Here is a table of 14 films with (100) faces with their ionisation energy, electron affinity and surface energy, all calculated with r2SCAN in GPAW.

| crystal | crystal structure | film | ionisation energy (eV) | electron affinity (eV) | surface energy (J/m²) |
|---|---|---|---|---|---|
| P3N5(100) | Imm2 | 3.9 Å | 5.1 | 4.986 | 2.727 |
| AlInP2(100) | P-4m2 | 6.0 Å | 5.5 | 4.793 | 0.914 |
| SiGeO4(100) | Cmmm | 15.2 Å | 8.3 | 4.754 | 1.367 |
| Ga3Sb2As(100) | I-4m2 | 6.3 Å | 4.9 | 4.613 | 0.624 |
| InHO2(100) | Pmn2_1 | 5.0 Å | 6.3 | 4.353 | 1.490 |
| BaZrS3(100) | Pnma | 3.5 Å | 5.0 | 4.011 | 0.900 |
| Cd2SeS(100) | Pmn2_1 | 6.4 Å | 6.0 | 4.000 | 0.437 |
| AlGa2Sb3(100) | I-4m2 | 8.8 Å | 4.9 | 3.989 | 0.584 |
| Al2B3As5(100) | C2 | 12.4 Å | 4.8 | 3.730 | 1.556 |
| SnPbTeS(100) | Pmmn | 8.7 Å | 4.3 | 3.642 | 0.197 |
| AlGa2As3(100) | Imm2 | 4.0 Å | 5.7 | 3.591 | 0.613 |
| InCl(100) | Cmcm | 6.4 Å | 5.3 | 3.340 | 0.185 |
| Pb2SeS(100) | Pmn2_1 | 8.6 Å | 4.7 | 3.315 | 0.260 |
| KHF2(100) | I4/mcm | 14.0 Å | 8.7 | 0.838 | 0.277 |

Comparing the surface energy with the ionisation energy across the table, no obvious trend shows up.